## Table of volume per atom and net spin moment per atom for crystals that contain bismuth

For 13 crystals that contain bismuth we computed the volume per atom and net spin moment per atom with PBE in Quantum ESPRESSO, and the results are collected in the table.

```
crystal     structure  volume per atom (Å³)  net moment per atom (μB)
CsMn2Bi2       I4/mmm                 33.66                      1.69
BiFeO3           P4mm                 13.97                      1.00
Cr2InBiO6          R3                 12.24                      0.60
CrBiPO         P4/nmm                 17.07                      0.56
Sr2RuBiO6      P4/mmm                 14.78                      0.26
V3Al3Bi2Sb         C2                 18.20                      0.20
Sc2RuBiO6          R3                 12.78                      0.10
Sc2TiBiO6         R32                 12.85                      0.08
Ti8BiO7          Cmmm                 12.58                      0.04
KCuBi2O6          R32                 14.42                      0.02
BaMnPbBi         Imm2                 33.03                      0.02
BaMnBiAs       I4/mmm                 28.99                      0.00
FeBi             Cmcm                 20.73                      0.00
```

The volume per atom of CsMn2Bi2 (33.66 Å³) is very close to that of BaMnPbBi (33.03 Å³), while the net spin moment per atom is clearly different: 1.69 μB for CsMn2Bi2 and 0.02 μB for BaMnPbBi. The net spin moment per atom does not follow the volume per atom in any clear way across these crystals. Calculations of this kind do not tell us whether all of these crystals can actually be made. Some of them exist only on paper.